Let's look at 11 crystals that contain iron. We use VASP with r2SCAN to calculate their net spin moments per atom, and the table sums them up. One column is not a calculated result: the mean atomic mass, which we read off the formula.

| crystal | structure | net moment per atom (μB) | mean atomic mass (u) |
|---|---|---|---|
| FeHO2 | Cmcm | 1.25 | 22.21 |
| FeSi | rock salt | 1.22 | 41.97 |
| Fe3C | Pnma | 1.74 | 44.89 |
| Fe7Co | Fm-3m | 2.67 | 56.23 |
| MnFe2Ni | P4mm | 2.47 | 56.33 |
| KFeSe2 | C2/c | 0.00 | 63.22 |
| NaFeBr4 | P4/mmm | 0.00 | 66.41 |
| MnFeNi9Pt | P4mm | 1.13 | 69.51 |
| FeCu2SnSe4 | I-42m | 0.00 | 77.19 |
| Sr2FeMoSe6 | Fm-3m | 0.60 | 80.09 |
| CsFeBr4 | P4/mmm | 0.00 | 84.73 |

We get a mean net spin moment per atom of 0.20 μB for the 3 crystals that contain selenium and 1.31 μB for all the others. Mean atomic mass and net spin moment per atom tend to pull in opposite directions here: a higher mean atomic mass usually comes with a smaller net spin moment per atom.

Compare Fe7Co with FeHO2. With 56.23 u against 22.21 u, Fe7Co has the higher mean atomic mass, yet its net spin moment per atom of 2.67 μB comes out larger than the 1.25 μB we find for FeHO2. We also see it for MnFe2Ni compared with FeSi: MnFe2Ni has the higher mean atomic mass, 56.33 u to 41.97 u, while its net spin moment per atom of 2.47 μB is larger than the 1.22 μB we get for FeSi.